**Point defects in crystals that contain sulfur: gap between filled and empty levels and outward shift of the neighbours**

Calculations with PBEsol in GPAW 26.7.0 give the gap between filled and empty levels and outward shift of the neighbours for the 12 point defects in crystals that contain sulfur in the table below.

| crystal | crystal structure | defect | gap between filled and empty levels (eV) | mean outward shift of neighbours (Å) |
|---|---|---|---|---|
| Zn2Hg2SeS3 | P3m1 | Hg vacancy (next to 1 S and 3 Se), cell of 31 atoms | 0.00 | -0.33 |
| Zn3BeSeS3 | R3m | Se vacancy, cell of 31 atoms | 1.42 | -0.26 |
| Ge3TeSeS | P3m1 | Se vacancy, cell of 23 atoms | 0.30 | -0.22 |
| InCuSeS | Pmm2 | In vacancy, cell of 31 atoms | 0.00 | -0.16 |
| Zr2HfS6 | P-3m1 | Hf vacancy, cell of 35 atoms | 0.21 | -0.15 |
| Cu6Hg3As4S12 | R3 | As vacancy (site 2 of 2), cell of 24 atoms | 0.00 | -0.10 |
| CdS | zinc blende | S-on-Cd antisite, cell of 32 atoms | 0.93 | -0.02 |
| GeSnSeS | R3m | Se vacancy, cell of 27 atoms | 0.00 | -0.02 |
| AlCuS2 | I-42d | Cu-on-Al antisite, cell of 32 atoms | 0.00 | -0.01 |
| PtSnSeS3 | Ima2 | Se-on-S antisite (next to 2 Pt and 1 Sn), cell of 24 atoms | 0.33 | 0.02 |
| GaS | – | Ga-on-S antisite, sheet, cell of 36 atoms | 0.00 | 0.28 |
| InBiS3 | P2_1/m | In vacancy, cell of 29 atoms | 0.00 | 0.31 |

The outward shift of the neighbours is largest for the In vacancy in InBiS3, at 0.31 Å, and smallest for the Hg vacancy in Zn2Hg2SeS3, at -0.33 Å. Knowing the outward shift of the neighbours of a crystal in this table tells us little about its gap between filled and empty levels. Averaged over the 6 crystals that contain selenium, the outward shift of the neighbours is -0.16 Å, compared with 0.05 Å for the remaining crystals.